For 11 crystals that contain silver, the elastic constant C13, volume per atom, transverse speed of sound and Poisson's ratio were calculated with PET-OMat-S in UPET. The results are given below.

```
crystal      structure  C13 (GPa)  volume per atom (Å³)  transverse speed of sound (km/s)  Poisson's ratio
Ca3Ag3SbP2         P-6      35.80                21.957                             2.491            0.263
ZnAg2SiTe4         I-4      34.61                30.722                             1.691            0.330
In3Ni6Cu2Ag      P-6m2      63.44                15.996                             2.243            0.338
Hf2FeAgO6           R3      94.12                12.380                             2.592            0.342
SrAg2BiP          I4mm      42.32                24.762                             1.508            0.345
Th2Ag           I4/mcm      49.26                28.270                             1.262            0.384
GaCoAgAu          P4mm     107.70                15.249                             1.546            0.385
TiCu2Ag          I-4m2     112.95                14.492                             1.958            0.386
AgSbS2             R3m      46.49                24.186                             1.407            0.413
NbVAg2O6            R3      62.73                12.157                             1.593            0.426
Al2AgSn2Sb       P-6m2      50.03                23.175                             1.040            0.439
```

Of the crystals in the table, Al2AgSn2Sb has the highest Poisson's ratio, at 0.439, and Ca3Ag3SbP2 has the lowest Poisson's ratio, at 0.263. As a rule, the transverse speed of sound falls as the Poisson's ratio rises, although individual crystals deviate.

Compare NbVAg2O6 and Th2Ag: the Poisson's ratio is 0.426 for NbVAg2O6 and 0.384 for Th2Ag, so NbVAg2O6 has the higher Poisson's ratio. Its transverse speed of sound is nevertheless higher, at 1.593 km/s against 1.262 km/s. With Poisson's ratio values of 0.384 and 0.386, Th2Ag and TiCu2Ag are close in Poisson's ratio. Their transverse speed of sound values, 1.262 km/s and 1.958 km/s, are not.